## Calculated shear modulus and minimum direct gap for crystals of space group P-3m1 that contain sulfur

This section reports calculated shear modulus and minimum direct gap for 10 crystals of space group P-3m1 that contain sulfur. All values come from PBE+D3(BJ) calculations carried out in VASP 6.6.1.

| crystal | shear modulus (GPa) | minimum direct gap (eV) |
|---|---|---|
| Sc2Zn2S5 | 31 | 1.714 |
| ZrHfS4 | 29 | 1.430 |
| Hf3Se2S4 | 28 | 1.327 |
| PtSn2S6 | 27 | 1.503 |
| Al2S3 | 26 | 1.811 |
| HfSnS4 | 26 | 1.613 |
| Ga2SeS | 20 | 1.203 |
| In2S3 | 20 | 1.104 |
| Sb2S3 | 19 | 0.356 |
| In2SeS | 15 | 0.566 |

Taken as a whole, the table suggests that a larger minimum direct gap usually accompanies a higher shear modulus. ZrHfS4 and Al2S3 illustrate an exception: the shear modulus of ZrHfS4 (29 GPa) is higher than that of Al2S3 (26 GPa), but the minimum direct gap of ZrHfS4 (1.430 eV) is smaller than that of Al2S3 (1.811 eV). The shear modulus ranges from 15 GPa for In2SeS up to 31 GPa for Sc2Zn2S5. Splitting the table, the 3 entries that contain hafnium average 28 GPa in shear modulus, compared with 23 GPa for the others.